Calculation setup: CHGNet 0.3.0, code the chgnet package. The table gives shear modulus, transverse speed of sound and bulk modulus for 9 crystals with the cubic perovskite structure.

```
crystal  shear modulus (GPa)  transverse speed of sound (km/s)  bulk modulus (GPa)
SrSnO3                    69                              3.37              158.47
BaSnO3                    54                              2.80              119.47
MgTaO3                    48                              2.71              184.14
SnPbO3                    56                              2.51              136.52
HfPbO3                    60                              2.44              169.68
CsGeCl3                   11                              1.77               30.53
CsSnF3                    11                              1.53               29.10
CsGeBr3                    6                              1.20               20.70
CsGeI3                     4                              0.95               20.02
```

The highest transverse speed of sound in the table belongs to SrSnO3 (3.37 km/s), the lowest to CsGeI3 (0.95 km/s). There is a positive tendency between transverse speed of sound and shear modulus. Where the transverse speed of sound is higher, the shear modulus is mostly higher too. BaSnO3 and HfPbO3 do not fit the tendency. The transverse speed of sound of BaSnO3 is higher (2.80 km/s against 2.44 km/s), while its shear modulus is lower (54 GPa against 60 GPa).